Crystals of space group P4/mmm that contain lanthanum, with computed density, formation energy and mean nearest-neighbour distance

The following values of density, formation energy and mean nearest-neighbour distance were computed for 10 crystals of space group P4/mmm that contain lanthanum. All calculations were performed with PET-OMAD-S in UPET.

| crystal | density (g/cm³) | formation energy (eV/atom) | mean nearest-neighbour distance (Å) |
|---|---|---|---|
| LaZnPt2 | 13.235 | −0.7314 | 2.81 |
| LaMg4Si3 | 3.171 | −0.3120 | 2.69 |
| La6MgZn | 6.368 | −0.1635 | 3.43 |
| LaAgPb5 | 10.502 | −0.1448 | 3.13 |
| La6MgAl | 6.026 | −0.1908 | 3.45 |
| Li3La | 2.468 | 0.3078 | 3.11 |
| LaY4Mg5 | 3.759 | −0.1057 | 3.27 |
| LiLaAg2 | 6.549 | −0.1192 | 3.11 |
| LaPdPb2 | 10.856 | −0.4487 | 3.26 |
| LaPd2Pb | 10.680 | −0.5831 | 3.05 |

The formation energy ranges from −0.7314 eV/atom for LaZnPt2 to 0.3078 eV/atom for Li3La. A tendency can be seen in the table: where the formation energy is higher, the density is usually lower. Exceptions do occur. For LiLaAg2, a formation energy of −0.1192 eV/atom is found together with a density of 6.549 g/cm³, and for LaMg4Si3, a formation energy of −0.3120 eV/atom together with a density of 3.171 g/cm³. Thus LiLaAg2 has the higher formation energy, but its density is higher. Another case of this kind is found when LaAgPb5 is compared with La6MgAl. The higher formation energy belongs to LaAgPb5 (−0.1448 eV/atom versus −0.1908 eV/atom), but a density of 10.502 g/cm³ is obtained for it, which is higher than the 6.026 g/cm³ of La6MgAl.